## Crystals of space group Imm2: formation energy, density, electronic permittivity and effective hole mass

For 6 crystals of space group Imm2, formation energy, density, electronic permittivity and effective hole mass were computed at the PBEsol level using the unnamed plane-wave code and are summarized in the table.

| crystal | formation energy (eV/atom) | density (g/cm³) | electronic relative permittivity | hole mass (mₑ) |
|---|---|---|---|---|
| MgZn4S5 | −0.9411 | 3.733 | 5.652 | 0.409 |
| Mg4CdSe4S | −1.1097 | 3.588 | 5.042 | 0.517 |
| CaHf2PbO6 | −2.9815 | 8.779 | 5.435 | 1.728 |
| BaHf2PbO6 | −2.9962 | 9.275 | 5.386 | 1.159 |
| LuYAl2O6 | −3.3672 | 6.877 | 4.244 | 1.025 |
| LuYSc2O6 | −3.5429 | 6.118 | 4.769 | 1.070 |

The highest formation energy is found for MgZn4S5, the lowest formation energy for LuYSc2O6. A higher electronic permittivity is mostly accompanied by a higher formation energy. Compared with Mg4CdSe4S, CaHf2PbO6 has a higher electronic permittivity (5.435 against 5.042), while its formation energy is lower (−2.9815 eV/atom against −1.1097 eV/atom).